**Fermi velocity and density of states near the Fermi level of crystals of two elements**

Below are the Fermi velocity and density of states near the Fermi level of 10 crystals of two elements. They come from PBEsol calculations in Quantum ESPRESSO. Before these calculations, all structures had been relaxed with PBE. The mean atomic mass follows directly from the composition. It is not computed.

```
crystal,structure,mean atomic mass (u),mean Fermi velocity (×10⁵ m/s),DOS within 0.2 eV of the Fermi level (states/eV per atom)
Li2Zn,R3m,26,8.7,0.39
TiAl,P4/mmm,37,3.7,0.90
Al2Co,I4/mmm,38,3.2,0.49
TiSi,Cmmm,38,4.2,0.57
VSi,Cmmm,40,4.5,0.72
CoCu2,I4/mmm,62,3.5,0.84
CoAg,P-3m1,83,4.9,0.59
GaSb,I-4m2,96,11.8,0.41
Cu2Pt,I4/mmm,107,7.6,0.39
TiPt,Pmma,121,3.4,1.01
```

Fermi velocity and density of states near the Fermi level mostly run in opposite directions. A higher Fermi velocity usually comes with a lower density of states near the Fermi level. Compare TiAl with Al2Co. The Fermi velocity of TiAl is higher, at 3.7 ×10⁵ m/s against 3.2 ×10⁵ m/s. But its density of states near the Fermi level is higher, at 0.90 states/eV per atom against 0.49 states/eV per atom. The 3 crystals that contain titanium have a mean density of states near the Fermi level of 0.83 states/eV per atom. The others have a mean of 0.55 states/eV per atom.